I ran PBE calculations in the unnamed plane-wave code on 8 crystals of space group P2/m, and the table below collects their Debye temperature, density, effective hole mass and bulk modulus.

```
crystal    elastic Debye temperature (K)  density (g/cm³)  hole mass (mₑ)  bulk modulus (GPa)
SiGe3O8                           781.87             5.56             1.3              217.84
SiGeSn2O8                         639.05             6.05             1.5              203.85
Mg3Zn3N4                          439.00             4.35             0.4              100.51
SiSn3O8                           577.02             6.23             1.7              192.43
ZrSi3O8                           911.16             4.55             1.8              247.36
Si3GeO8                           992.93             4.66             1.3              251.43
TiSi3O8                          1023.87             4.15             1.7              250.68
Si3SnO8                           869.35             5.04             1.4              243.09
```

I find the highest Debye temperature for TiSi3O8 (1023.87 K) and the lowest for Mg3Zn3N4 (439.00 K). The Debye temperature and the bulk modulus tend to rise together in this table. I note an exception in TiSi3O8 and Si3GeO8. The Debye temperature is 1023.87 K for TiSi3O8 and 992.93 K for Si3GeO8, and the bulk modulus is 250.68 GPa and 251.43 GPa, so the bulk modulus of TiSi3O8 is lower.